**Computed maximum atomic spin moment and gap between filled and empty levels of point defects in crystals that contain silicon**

The table below lists 10 point defects in crystals that contain silicon with their maximum atomic spin moment and gap between filled and empty levels, all calculated with PBE+D3 in CP2K 2026.2. The geometries come from an earlier relaxation with PBE.

```
crystal	crystal structure	defect	max. spin moment of an atom (μB)	gap between filled and empty levels (eV)
Zn2SiO4	I-42d	Zn-on-Si antisite, cell of 28 atoms	0.4	0.00
Ge2SiN4	I-42d	O-doped, cell of 28 atoms	0.6	0.00
Si2GeO6	C2	25% Al	0.3	0.00
Si2GeN4	Cc	Si vacancy (site 1 of 2), cell of 27 atoms	0.8	0.06
Si3N4	P31c	S-doped, cell of 28 atoms	0.3	0.15
Si5SnC6	P3m1	C interstitial, cell of 37 atoms	0.8	0.18
Si3Ge3N8	Pm	6.25% C	0.8	0.55
Si3GeO8	C2	Si vacancy (site 2 of 2), cell of 23 atoms	1.0	0.93
SiO2	P3_221	N-doped, cell of 27 atoms	0.9	1.07
SiGe2PbO8	C2	12.5% N	1.0	1.42
```

Among the 5 crystals that contain oxygen, the mean gap between filled and empty levels comes to 0.68 eV. The other crystals reach a mean of 0.19 eV. The gap between filled and empty levels and the maximum atomic spin moment mostly move together here. A crystal with a larger gap between filled and empty levels usually also has a larger maximum atomic spin moment. For S-doped Si3N4 against O-doped Ge2SiN4 it works the other way: the larger gap between filled and empty levels belongs to S-doped Si3N4 (0.15 eV against 0.00 eV), but the maximum atomic spin moment of S-doped Si3N4 is smaller (0.3 μB against 0.6 μB).